**Table of change in volume per atom and distance to the site's neighbours for point defects in crystals that contain boron**

Below are the change in volume per atom and distance to the site's neighbours of 13 point defects in crystals that contain boron. Every value was computed with SevenNet-0 using SevenNet.

| crystal | crystal structure | defect | change in volume (%) | mean distance to neighbours (Å) |
|---|---|---|---|---|
| YB2 | P6/mmm | 6.25% C | -1.4 | 1.872 |
| InBPN | R3m | 14.3% S | 0.3 | 2.110 |
| Al2FeB6 | R-3m | 6.25% Ge | 1.2 | 2.410 |
| Sr2MgB2O6 | C2/m | 25% Ge | 4.1 | 1.754 |
| B7PN6 | I-4m2 | 14.3% Ge | 11.4 | 2.090 |
| ThReB4 | Cmmm | Fe-doped, cell of 24 atoms | -1.4 | 2.405 |
| FeCoB | Fmmm | 8.33% C | 0.5 | 2.138 |
| Al2B3P5 | R3m | Zn-doped, cell of 30 atoms | -0.4 | 2.282 |
| VZn2BAs4 | I-4 | Si-doped, cell of 32 atoms | 2.7 | 2.388 |
| YNi4B | P6/mmm | 25% Sc | -1.5 | 2.849 |
| Mn2AlB2 | Cmmm | 25% C | 1.1 | 1.632 |
| Co3NiB2 | Cmmm | 16.7% Pt | 5.5 | 2.543 |
| YAl3B4O12 | R32 | Ge-doped, cell of 40 atoms | 2.5 | 1.733 |

Of all the entries, B7PN6 with 14.3% Ge comes out with the largest change in volume per atom (11.4 %) and YNi4B with 25% Sc with the smallest change in volume per atom (-1.5 %). There is no clear trend linking the change in volume per atom to the distance to the site's neighbours in this set.